**Table of maximum gap near the Fermi level and maximum atomic spin moment for point defects in crystals that contain magnesium**

For 13 point defects in crystals that contain magnesium, the maximum gap near the Fermi level and maximum atomic spin moment given below were calculated with PBE+D3 using SIESTA 5.4.2. The crystal structures were relaxed beforehand with PBEsol.

\begin{tabular}{lrrrr}
\hline
crystal & crystal structure & defect & max. gap near the Fermi level (eV) & max. spin moment of an atom (μB) \\
\hline
Mg3ZnO4 & Pmmm & Mg vacancy (site 1 of 2), cell of 31 atoms & 3.28 & 0.2 \\
MgCdSn2O6 & R3 & Mg vacancy, cell of 39 atoms & 1.80 & 0.2 \\
KMgF3 & cubic perovskite & Mg vacancy, cell of 39 atoms & 7.34 & 0.2 \\
Mg2P2O7 & C2/m & 25\% Ge & 4.69 & 0.2 \\
Mg2SiGeN4 & Pc & Bi-doped, cell of 32 atoms & 1.55 & 0.2 \\
Mg2Zn3O5 & I-4m2 & Zn vacancy (site 1 of 2), cell of 49 atoms & 1.72 & 0.3 \\
MgF2 & P4\_2/mnm & Mg vacancy, −2.4\% biaxial strain in the (001) plane, cell of 23 atoms & 7.29 & 0.4 \\
MgZnO2 & Pmmn & N-doped, −2\% biaxial strain in the (010) plane, cell of 32 atoms & 2.34 & 0.4 \\
MgSiO3 & R-3 & Bi-doped, cell of 40 atoms & 3.37 & 0.5 \\
Mg4TeSe3 & Cm & 8.33\% Sb, −1.5\% biaxial strain in the (001) plane & 1.36 & 0.5 \\
MgZnSn2O6 & R3 & Sn vacancy (site 1 of 2), cell of 39 atoms & 1.76 & 0.6 \\
MgS & P6\_3mc & Mg vacancy (site 1 of 2), cell of 31 atoms & 2.73 & 0.6 \\
MgZnSiO4 & Imma & Si vacancy, cell of 27 atoms & 2.28 & 0.8 \\
\hline
\end{tabular}

Knowing the maximum atomic spin moment of one of these crystals gives little indication of its maximum gap near the Fermi level. The maximum gap near the Fermi level ranges from 1.36 eV for Mg4TeSe3 with 8.33% Sb to 7.34 eV for the Mg vacancy in KMgF3.